We calculate the elastic constant C11, minimum optical phonon frequency, volume per atom and elastic constant C44 of 7 crystals that contain niobium with PET-MAD-S 1.6 in UPET and collect the values in the table below.

```
crystal,structure,C11 (GPa),min. optical phonon at Γ (cm⁻¹),volume per atom (Å³),C44 (GPa)
NbPtMo2,P4_2/mmc,367.8,56,16.08,54
NbSi3Ge2C2,P3m1,172.3,59,16.16,32
NbCu2Ir,P4/mmm,261.1,96,14.08,53
NbAlRu2,P4/mmm,387.5,145,14.71,90
NbN,WC type,486.1,499,10.96,198
Nb2Si2CN,P4mm,349.6,120,11.59,65
TiNbRu2,P4/mmm,275.2,125,15.36,73
```

- The elastic constant C44 ranges from 32 GPa for NbSi3Ge2C2 to 198 GPa for NbN.
- The table shows a tendency for the minimum optical phonon frequency to increase with the elastic constant C44.
- NbPtMo2 breaks the pattern relative to NbSi3Ge2C2. Its elastic constant C44 is higher (54 GPa against 32 GPa), and still its minimum optical phonon frequency is lower (56 cm⁻¹ against 59 cm⁻¹).